## Worked example on crystals that contain molybdenum: minimum optical phonon frequency, longitudinal speed of sound and Debye temperature

In the table, 9 crystals that contain molybdenum appear with their minimum optical phonon frequency, longitudinal speed of sound and Debye temperature. Each value was calculated with EAM in LAMMPS.

```
crystal  structure  min. optical phonon at Γ (cm⁻¹)  longitudinal speed of sound (km/s)  elastic Debye temperature (K)
AgPtMo2       Pmm2                               53                               3.836                          212.2
TiPtMo2   P4_2/mmc                               85                               5.345                          351.1
Ta2W2Mo         Cm                               91                               4.877                          334.7
W5Mo3          R32                              108                               5.457                          378.7
TaMo2        P-3m1                              125                               5.498                          375.4
W3Mo4          R3m                              141                               5.836                          414.7
CoMo15       Pm-3m                              145                               6.299                          454.1
TiMo3        Pm-3n                              161                               6.625                          470.7
AlMo2     fluorite                              207                               5.407                          277.5
```

In this set, the minimum optical phonon frequency ranged from 53 cm⁻¹ for AgPtMo2 to 207 cm⁻¹ for AlMo2. The table showed a tendency for the longitudinal speed of sound to be higher in crystals whose minimum optical phonon frequency was higher. One exception was AlMo2. Its minimum optical phonon frequency of 207 cm⁻¹ was higher than the 141 cm⁻¹ of W3Mo4, but its longitudinal speed of sound of 5.407 km/s was lower than the 5.836 km/s of W3Mo4.